Calculated elastic constant C12 and lattice parameter a of crystals with the bcc structure

The table below gives the elastic constant C12 and lattice parameter a of 14 crystals with the bcc structure, as calculated with SevenNet-l3i5 in SevenNet.

```
crystal  C12 (GPa)  a (Å)
Mn          231.36   2.80
Fe           87.28   2.84
Cr          213.13   2.85
Mo          219.29   3.17
W           254.56   3.19
Ag           89.55   3.31
Au          127.95   3.32
Nb          150.39   3.32
Ta          177.64   3.32
Li           12.05   3.43
In           35.01   3.82
Sn           48.53   3.82
Ca           16.50   4.38
Sr           15.74   4.69
```

In general, a higher elastic constant C12 is accompanied by a smaller lattice parameter a, though the relation is not strict. An exception is found in Ta and Fe. The elastic constant C12 of Ta is higher (177.64 GPa against 87.28 GPa), but its lattice parameter a, at 3.32 Å, is larger than that of Fe, at 2.84 Å. The values of elastic constant C12 lie between 12.05 GPa, found for Li, and 254.56 GPa, found for W.